Below are 6 point defects in crystals that contain boron. For each one the table gives the outward shift of the neighbours, gap between filled and empty levels and maximum shift of a host atom, as calculated with LDA in GPAW 26.7.0.

| crystal | crystal structure | defect | mean outward shift of neighbours (Å) | gap between filled and empty levels (eV) | max. shift of a host atom (Å) |
|---|---|---|---|---|---|
| GaB5As6 | Pmm2 | B vacancy (site 3 of 3), cell of 23 atoms | 0.01 | 0.0 | 0.07 |
| GaBAsP | R3m | P vacancy, −1.2% biaxial strain in the (0001) plane, cell of 27 atoms | 0.17 | 0.0 | 0.46 |
| GaCu2BSe4 | I-4 | Ga vacancy, cell of 31 atoms | -0.16 | 0.0 | 0.17 |
| InB2N3 | – | N vacancy, sheet, cell of 23 atoms | 0.34 | 0.5 | 1.06 |
| GaBSbAs | R3m | As-on-Sb antisite, cell of 28 atoms | -0.12 | 0.7 | 0.13 |
| AlBAs2 | R3m | As-on-Al antisite, cell of 28 atoms | 0.11 | 0.2 | 0.23 |

Knowing the maximum shift of a host atom of a crystal in this set tells you little about its gap between filled and empty levels.